This section reports the maximum zone-centre phonon frequency without LO shift and lattice parameter a of 14 crystals with the rock-salt structure. The values were calculated with VASP, using SCAN.

| crystal | max. phonon at Γ, no LO shift (cm⁻¹) | a (Å) |
|---|---|---|
| TaC | 532 | 4.4458 |
| VC | 520 | 4.1440 |
| AlN | 471 | 4.0272 |
| CrC | 466 | 4.0471 |
| HfC | 421 | 4.6144 |
| GaN | 247 | 4.2136 |
| ZnO | 237 | 4.2674 |
| AgF | 193 | 4.8987 |
| YN | 178 | 4.8909 |
| AgCl | 119 | 5.5198 |
| BiTe | 104 | 6.4251 |
| InS | 96 | 5.6236 |
| AgBr | 75 | 5.7614 |
| AgI | 65 | 6.0941 |

The lattice parameters a range from 4.0272 Å for AlN to 6.4251 Å for BiTe. The lattice parameters a roughly run against the maximum zone-centre phonon frequencies without LO shift, with the smaller lattice parameters a found mostly among the crystals of higher maximum zone-centre phonon frequency without LO shift.

A counterexample is TaC, whose maximum zone-centre phonon frequency without LO shift (532 cm⁻¹) is higher than that of CrC (466 cm⁻¹) but whose lattice parameter a (4.4458 Å) is larger than the value for CrC (4.0471 Å). The 4 crystals that contain silver have a mean lattice parameter a of 5.5685 Å, against 4.6699 Å for the rest. Descending the group for the exchanged element (AgF 4.8987 Å, AgCl 5.5198 Å, AgBr 5.7614 Å, AgI 6.0941 Å), each step raises the lattice parameter a.